## Crystals of two elements: Young's modulus, elastic constant C44 and elastic constant C11

Using MACE-MPA-0 as implemented in MACE 0.3.16, we obtain the Young's modulus, elastic constant C44 and elastic constant C11 of 8 crystals of two elements, shown in the table.

| crystal | Young's modulus (GPa) | C44 (GPa) | C11 (GPa) |
|---|---|---|---|
| GaFe3 (Cu3Au type) | 126.5 | 96.29 | 161.7 |
| Ge7Sn (P-43m) | 83.7 | 41.40 | 95.1 |
| Ga3Ag2 (P-3m1) | 14.3 | 4.14 | 66.6 |
| Al2Pt (antifluorite) | 100.3 | 46.23 | 152.6 |
| GaPb2 (I4/mmm) | 21.6 | 12.77 | 52.2 |
| Mg2Pb (antifluorite) | 36.8 | 16.25 | 47.6 |
| RuO2 (Pa-3) | 304.7 | 110.47 | 448.6 |
| InSn3 (I-42d) | 22.4 | 4.35 | 56.3 |

The highest Young's modulus belongs to RuO2, with 304.7 GPa. At the other end, the Young's modulus of Ga3Ag2 is lowest, with 14.3 GPa. Crystals with a higher elastic constant C44 tend to have a higher Young's modulus as well, although the trend is not strict. The tendency does not hold for GaPb2 and InSn3. With an elastic constant C44 of 12.77 GPa, GaPb2 exceeds InSn3 (4.35 GPa) in this respect, but its Young's modulus of 21.6 GPa is lower than that of InSn3, which is 22.4 GPa.